### Crystals that contain antimony: mean nearest-neighbour distance and density

Calculations with PBE+D3(BJ) in VASP 6.6.1 gave mean nearest-neighbour distance and density for 9 crystals that contain antimony. The results are listed below. The mean atomic mass comes from the formula, not from the calculations.

| crystal | structure | mean nearest-neighbour distance (Å) | density (g/cm³) | mean atomic mass (u) |
|---|---|---|---|---|
| AlB2Sb3 | P3m1 | 2.3759 | 5.86 | 69 |
| AuSbPBr | P3m1 | 2.4985 | 7.04 | 107 |
| SbBr4 | Cmmm | 2.6991 | 4.59 | 88 |
| ScBi2SbTe3S3 | Cm | 2.7555 | 6.33 | 106 |
| BiSbS2 | P3m1 | 2.7793 | 6.28 | 99 |
| ScSb3Te5Se | Cm | 2.8637 | 6.42 | 113 |
| ScSb3Te6 | R3m | 2.9745 | 6.34 | 118 |
| BiSb3Te5Se | R3m | 3.0255 | 6.91 | 129 |
| BiSbTe3 | P2/m | 3.0530 | 7.26 | 143 |

Sorted by mean nearest-neighbour distance, the crystals show a mostly rising mean atomic mass. A crystal with a larger mean nearest-neighbour distance usually has a higher mean atomic mass. BiSbS2 does not follow this. Its mean nearest-neighbour distance is larger than that of AuSbPBr, 2.7793 Å against 2.4985 Å. Yet its mean atomic mass is lower: 99 u against 107 u. BiSbTe3 has the largest mean nearest-neighbour distance in the table, 3.0530 Å. The smallest mean nearest-neighbour distance belongs to AlB2Sb3, with 2.3759 Å.